Below are calculated mean nearest-neighbour distance and lattice parameter c for 13 crystals of the WC type. The calculations used LAK and ran in VASP 6.6.1. No calculation went into the mean atomic mass. The formula determines it.

| crystal | mean nearest-neighbour distance (Å) | c (Å) | mean atomic mass (u) |
|---|---|---|---|
| LiMg | 3.102 | 5.08 | 15.6 |
| ScN | 2.296 | 2.84 | 29.5 |
| CrN | 2.030 | 2.61 | 33.0 |
| TiAl | 2.859 | 4.63 | 37.4 |
| MoN | 2.202 | 2.88 | 55.0 |
| NbAl | 2.895 | 4.67 | 59.9 |
| TiSe | 2.625 | 3.41 | 63.4 |
| HfS | 2.624 | 3.47 | 105.3 |
| WP | 2.466 | 3.20 | 107.4 |
| MoSb | 2.760 | 3.61 | 108.9 |
| HfSe | 2.739 | 3.64 | 128.7 |
| IrRu | 2.700 | 4.36 | 146.6 |
| PtRu | 2.746 | 4.44 | 148.1 |

At the top for lattice parameter c stands LiMg, with 5.08 Å. At the bottom stands CrN, with 2.61 Å. Crystals with a larger mean nearest-neighbour distance mostly have a larger lattice parameter c as well. The rule is not strict, though. MoSb and IrRu go against the trend. The mean nearest-neighbour distance is 2.760 Å for MoSb and 2.700 Å for IrRu. But the lattice parameter c is 3.61 Å for MoSb and 4.36 Å for IrRu, so it is smaller for MoSb. Group the crystals by whether they contain nitrogen. The 3 that do have a mean lattice parameter c of 2.78 Å. The others have 4.05 Å.